# Calculated density and mean nearest-neighbour distance in crystals that contain iron

Calculated density and mean nearest-neighbour distance are given here for 15 crystals that contain iron. The method is MEAM, and the program is LAMMPS. The mean atomic mass is taken from the formula, not from the calculations.

```
crystal             density (g/cm³)  mean atomic mass (u)  mean nearest-neighbour distance (Å)
NbFe3 (Fm-3m)                 8.260                    65                                 2.57
Fe3Co (Pmma)                  8.060                    57                                 2.46
FeCo (Cmme)                   8.369                    57                                 2.43
FeCo (CsCl type)              8.159                    57                                 2.48
Mn2FeCo5 (I4/mmm)             8.422                    58                                 2.45
Mn2Fe2CoNi (P4mm)             8.028                    57                                 2.45
MnFe2Co2Ni7 (Amm2)            8.539                    58                                 2.50
Fe2Co (Cmme)                  8.210                    57                                 2.44
Fe2CoNi (P4mm)                8.212                    57                                 2.46
AlFe3 (Fm-3m)                 6.767                    49                                 2.49
Fe4Co (R-3m)                  8.049                    56                                 2.46
Fe2Co2Ni (R3m)                8.443                    58                                 2.50
MnFe2Co (Imm2)                7.997                    56                                 2.44
FePd (NiAs type)              9.872                    81                                 2.67
FeNi (CsCl type)              8.187                    57                                 2.47
```

- At 9.872 g/cm³, FePd has the highest density in the table. At the other end stands AlFe3, with 6.767 g/cm³.
- Where the mean atomic mass is higher, the density is usually higher too.
- One exception is NbFe3. Its mean atomic mass of 65 u exceeds the 58 u of Mn2FeCo5. Its density, 8.260 g/cm³, is nevertheless lower than the 8.422 g/cm³ of Mn2FeCo5.